Here are 10 crystals that contain germanium with their formation energy, volume per atom and density. Every value was computed with PBEsol, and the runs were done in the unnamed plane-wave code.

```
crystal,formation energy (eV/atom),volume per atom (Å³),density (g/cm³)
Ge2SiN4 (I-42d),-0.45,10.71,5.080
W3Si5Ge (Fmm2),-0.37,13.62,10.361
Ge2BiSb3Te5Se3 (Cm),-0.08,29.90,6.325
LiOsGe2O6 (Fm-3m),-0.95,10.93,6.661
Si3Ge2SnN8 (Pm),-0.54,11.88,4.597
Co3Ni4Ge4 (P3m1),-0.25,11.87,8.926
Si8Ge2SnC (P1),0.18,19.33,3.584
Hf2GeO6 (Immm),-2.64,10.20,9.504
ZrWSiGe (Pmm2),-0.24,16.65,9.368
Si3Ge9Sn4 (P3m1),0.09,24.98,5.039
```

- Sorting the table by formation energy shows that the volume per atom mostly increases along with it, in the sense that a higher formation energy tends to go with a larger volume per atom.
- Compare Si8Ge2SnC with Ge2BiSb3Te5Se3: the formation energy is higher for Si8Ge2SnC (0.18 eV/atom against -0.08 eV/atom), while the volume per atom is smaller (19.33 Å³ against 29.90 Å³).
- At the top of the range, the volume per atom of Ge2BiSb3Te5Se3 is largest, at 29.90 Å³. At the bottom sits Hf2GeO6, with 10.20 Å³.

Calculations like these don't tell us whether all of these crystals can actually be made, and some of them exist only on paper.